### Electron affinity, ionisation energy and minimum direct gap of sheets that contain lead from calculation

We calculated the electron affinity, ionisation energy and minimum direct gap of 7 sheets that contain lead with LDA as implemented in GPAW 26.7.0, and the table that follows reports the values obtained. Before these calculations, the crystal structures had been relaxed with rev-vdW-DF2.

| crystal | form | electron affinity (eV) | ionisation energy (eV) | minimum direct gap (eV) |
|---|---|---|---|---|
| PbSe | 2 layers | 3.757 | 4.715 | 1.0 |
| BaSn2PbF8 | single layer | 1.956 | 6.306 | 4.4 |
| SnPbBr4 | 2 layers | 4.670 | 6.706 | 2.3 |
| PbCl2 | parallel, Cl over a deeper Cl | 4.439 | 7.117 | 3.0 |
| PbBr2 | parallel, Br over Pb | 4.343 | 6.837 | 2.6 |
| PbBi2Te4 | single layer | 4.678 | 5.612 | 1.2 |
| PbI2 | 4 layers | 3.911 | 6.072 | 2.2 |

A general tendency emerges from the data, in that a higher ionisation energy is usually found in crystals with a larger minimum direct gap. Not all crystals follow the trend, as BaSn2PbF8 and PbBr2 show. The minimum direct gap is larger for BaSn2PbF8 (4.4 eV versus 2.6 eV), but the ionisation energy of BaSn2PbF8, 6.306 eV, is lower than that of PbBr2, 6.837 eV. Within the table, BaSn2PbF8 has the largest minimum direct gap, at 4.4 eV, while PbSe has the smallest, at 1.0 eV.